## Crystals of space group Amm2: formation energy, density and volume per atom

Listed are 12 crystals of space group Amm2 together with their formation energy, density and volume per atom. The numbers come from calculations with LDA, run in VASP. The mean atomic mass is not a calculated result. It follows directly from the chemical formula.

```
crystal        formation energy (eV/atom)  density (g/cm³)  volume per atom (Å³)  mean atomic mass (u)
Nb2Co5Ir                           -0.304           11.647                 11.99                  84.1
Hf3SnO8                            -3.459           10.101                 10.72                  65.2
KTi2AlO6                           -3.079            2.772                 15.44                  25.8
NbTlPb2O6                          -1.854            9.128                 14.69                  80.8
RbNa5S6                            -0.914            2.392                 22.72                  32.7
CuRuBC                              0.421            8.817                  8.83                  46.9
TiTaAl4                            -0.357            6.082                 15.32                  56.1
MgZn3O4                            -2.009            4.936                 11.96                  35.6
In4P3N                             -0.093            5.315                 22.11                  70.8
ZrHfCo4Si3Ge                       -0.812            8.417                 13.07                  66.2
CaLaAuSi3                          -0.721            6.084                 20.93                  76.7
Sc2ZrHfIn2Co4                      -0.417            8.711                 15.73                  82.5
```

As a rough rule in this set, the higher the mean atomic mass, the higher the density, with some pairs breaking the pattern. The trend does not hold for In4P3N compared with CuRuBC. Although In4P3N has the higher mean atomic mass, 70.8 u against 46.9 u, its density of 5.315 g/cm³ is lower than the 8.817 g/cm³ of CuRuBC. Why is In4P3N less dense than CuRuBC despite its heavier atoms? Its atoms occupy more space, 22.11 Å³ compared with 8.83 Å³, and density is just mean atomic mass over volume per atom. CaLaAuSi3 is another exception. Its mean atomic mass is higher than that of Hf3SnO8 (76.7 u against 65.2 u), yet its density, at 6.084 g/cm³, is lower than the 10.101 g/cm³ of Hf3SnO8. For CaLaAuSi3 against Hf3SnO8, the heavier atoms are outweighed by the larger volume per atom: 20.93 Å³ for CaLaAuSi3 and 10.72 Å³ for Hf3SnO8. Since density is mean atomic mass divided by volume per atom, CaLaAuSi3 is the less dense crystal. If you separate out the 3 crystals that contain cobalt, their mean density comes to 9.592 g/cm³. The remaining crystals have a mean of 6.181 g/cm³. The highest density in the table belongs to Nb2Co5Ir, at 11.647 g/cm³. At the other end, RbNa5S6 has the lowest density, at 2.392 g/cm³.

LDA usually gives volumes slightly smaller than measured, and so densities slightly too high. A word of caution: whether all of these crystals can be made is not something these calculations show. Some of them have never left the paper.